# Log entry: formation energy, electronic permittivity and mean nearest-neighbour distance of crystals that contain chlorine

Table of formation energy, electronic permittivity and mean nearest-neighbour distance for 8 crystals that contain chlorine. The calculations were done in the unnamed code with PBE.

| crystal | structure | formation energy (eV/atom) | electronic relative permittivity | mean nearest-neighbour distance (Å) |
|---|---|---|---|---|
| Cs2Sr2I3Cl3 | P-4m2 | −2.014 | 2.806 | 3.23 |
| RbCl | rock salt | −1.990 | 2.280 | 3.35 |
| Cs2Rb2BrCl3 | P4mm | −1.906 | 2.721 | 3.56 |
| Li3AgBrCl3 | I4mm | −1.431 | 3.354 | 2.52 |
| CsKSn4Cl10 | I422 | −1.322 | 3.745 | 2.77 |
| Cs2Pb2I3Cl3 | P-4m2 | −1.310 | 4.537 | 3.22 |
| SnPbCl4 | Pmn2_1 | −1.121 | 4.518 | 2.77 |
| GeSnPb2Cl8 | Pm | −1.054 | 4.079 | 2.69 |

The formation energy runs from −2.014 eV/atom for Cs2Sr2I3Cl3 up to −1.054 eV/atom for GeSnPb2Cl8. On the whole, crystals with a higher formation energy also have a higher electronic permittivity, though not every pair follows this. Compare GeSnPb2Cl8 with Cs2Pb2I3Cl3: formation energy is −1.054 eV/atom and −1.310 eV/atom, electronic permittivity is 4.079 and 4.537. So GeSnPb2Cl8 has the higher formation energy but the lower electronic permittivity. One caveat: calculations of this type can't tell whether all of these crystals can be made, and some are only on paper.